## Crystals that contain cadmium and their formation energy, mean nearest-neighbour distance and density

For 12 crystals that contain cadmium, the table gives formation energy, mean nearest-neighbour distance and density. The values come from PET-MAD-S 1.6 calculations run in UPET 0.3.1.

| crystal | structure | formation energy (eV/atom) | mean nearest-neighbour distance (Å) | density (g/cm³) |
|---|---|---|---|---|
| CdAuSn2 | P-3m1 | -0.07 | 2.851 | 9.04 |
| ZnCdSn2Sb4 | I-4 | -0.10 | 2.718 | 5.65 |
| ZrTi2Cd2Sn2 | Fmmm | -0.19 | 2.849 | 7.57 |
| Cd3PbTe4 | R3m | -0.50 | 2.872 | 5.78 |
| CdGePbS4 | I-4 | -0.57 | 2.363 | 4.35 |
| CdPbS2 | P3m1 | -0.62 | 2.614 | 5.33 |
| Cd3Te2Se | I-4m2 | -0.63 | 2.760 | 5.62 |
| ZnCd2Te2S | P3m1 | -0.63 | 2.607 | 5.41 |
| MgCd4Te5 | R3m | -0.68 | 2.823 | 5.29 |
| Cd4TeSe3 | Cm | -0.71 | 2.683 | 5.56 |
| Cd2SeS | Pmc2_1 | -0.79 | 2.572 | 5.16 |
| MgZn4Cd3Se8 | P3m1 | -0.88 | 2.501 | 5.13 |

Crystals with a higher density mostly have a larger mean nearest-neighbour distance as well. The trend does not hold for Cd4TeSe3 and MgCd4Te5. Although the density of Cd4TeSe3 is higher (5.56 g/cm³ versus 5.29 g/cm³), its mean nearest-neighbour distance is smaller (2.683 Å versus 2.823 Å). Of all entries, CdAuSn2 has the highest density (9.04 g/cm³) and CdGePbS4 the lowest (4.35 g/cm³).